**Point defects in crystals that contain thorium: defect formation energy and density of states near the Fermi level**

I calculated the defect formation energy and density of states near the Fermi level of 8 point defects in crystals that contain thorium with r2SCAN, using VASP, and put the results in the table below.

| crystal | crystal structure | defect | defect formation energy (eV) | DOS within 0.4 eV of the Fermi level (states/eV per atom) |
|---|---|---|---|---|
| ThRhSi3 | I4mm | Th interstitial, cell of 26 atoms | 7.145 | 0.4 |
| ThCu2 | P6/mmm | Ar interstitial, cell of 37 atoms | 5.706 | 0.7 |
| ThSi2 | I4_1/amd | Th vacancy, cell of 29 atoms | 3.682 | 0.6 |
| ThAl4C4 | I4/m | C vacancy, cell of 26 atoms | 1.853 | 0.1 |
| ThAl8Pd4 | I4/mmm | Al vacancy (10-fold site), cell of 25 atoms | 1.719 | 0.3 |
| ThGaRh | P-62m | Ga-on-Rh antisite (next to 3 Ga and 6 Th), cell of 27 atoms | 1.244 | 0.6 |
| ThCu2Si2 | I4/mmm | Cu-on-Si antisite, cell of 25 atoms | 0.705 | 0.3 |
| ThGaSi | I-4m2 | Si-on-Ga antisite, cell of 30 atoms | 0.134 | 0.6 |

The defect formation energy ranges from 0.134 eV for the Si-on-Ga antisite in ThGaSi up to 7.145 eV for the Th interstitial in ThRhSi3. For these entries the defect formation energy and the density of states near the Fermi level look unrelated, at least without a clear trend one way or the other. Each defect is neutral, and its energy assumes atoms are exchanged with the pure elements.